Calculated lattice parameter c and degree of spin polarisation near the Fermi level for crystals of space group R32

PBE calculations in VASP 6.6.1 gave the lattice parameter c and degree of spin polarisation near the Fermi level listed here for 12 crystals of space group R32.

```
crystal      c (Å)  degree of spin polarisation (%)
LiTiC2O6   16.2841                            100.0
LiMnC2O6   16.2567                            100.0
TiCrO3     14.0164                              0.9
BaHfFe2O6  13.5324                             45.7
LiCuPt2O6  13.5000                             20.2
ZrTi2PbO6  13.3147                             69.9
HfFe2PbO6  13.1444                             42.1
LaYFe2O6   13.0606                             68.0
CaHfFe2O6  12.7116                             78.5
CaTiRu2O6  12.6688                             41.1
CaZrRu2O6  12.2606                             64.1
CaHfRu2O6  12.1460                             65.4
```

Sorting by lattice parameter c gave no clear order in degree of spin polarisation near the Fermi level. The series CaTiRu2O6 41.1 %, CaZrRu2O6 64.1 %, CaHfRu2O6 65.4 % replaced one element by the next in its group, and each step raised the degree of spin polarisation near the Fermi level.